**Crystals that contain cadmium, computed formation energy and mean nearest-neighbour distance**

For 15 crystals that contain cadmium, formation energy and mean nearest-neighbour distance were computed. The method was PET-OMAD-S, and the program was UPET. The table shows the results. Unlike the other values, the mean atomic mass is fixed by the formula.

```
crystal               structure  formation energy (eV/atom)  mean nearest-neighbour distance (Å)  mean atomic mass (u)
CdSnAsN                     R3m                        0.32                                2.321                    80
CdGeP2                       Cm                        0.04                                2.359                    62
Cd3Pd3Sb2                    Pm                       -0.27                                2.739                   113
CdPb4Te5                   I4/m                       -0.34                                3.090                   158
Cd2HgTe2Se                I-4m2                       -0.34                                2.735                   127
Sc4Zn4Cd2PdPt                Cm                       -0.52                                2.698                    81
ZnCd7TeSe3S4                 Pm                       -0.58                                2.520                    84
GaCd2AgS4                Pmn2_1                       -0.58                                2.368                    66
MgCd3TeSe3                 P3m1                       -0.63                                2.636                    91
Mg2Cd2HgSe4S                 Pm                       -0.77                                2.562                    82
Mg2Zn2Cd2Se5S              P3m1                       -0.80                                2.507                    69
MgCd2SeS2                  Imm2                       -0.84                                2.509                    65
SrCd4S5                    R-3m                       -0.85                                2.736                    70
Mg3Zn2CdSe3S3              P31m                       -1.02                                2.412                    54
CsCdBr3        cubic perovskite                       -1.36                                2.969                    97
```

Where the mean nearest-neighbour distance is larger, the mean atomic mass is mostly higher too. MgCd2SeS2 and CdSnAsN break the trend. The mean nearest-neighbour distance is larger for MgCd2SeS2 (2.509 Å) than for CdSnAsN (2.321 Å). The mean atomic mass is lower for MgCd2SeS2 (65 u) than for CdSnAsN (80 u). Cd3Pd3Sb2 and SrCd4S5 almost match in mean nearest-neighbour distance (2.739 Å, 2.736 Å). In mean atomic mass they differ clearly (113 u, 70 u). CdPb4Te5 has the largest mean nearest-neighbour distance in the table, 3.090 Å. The smallest mean nearest-neighbour distance belongs to CdSnAsN, with 2.321 Å. The calculations say nothing about whether each crystal can be made. Some of them exist only on paper.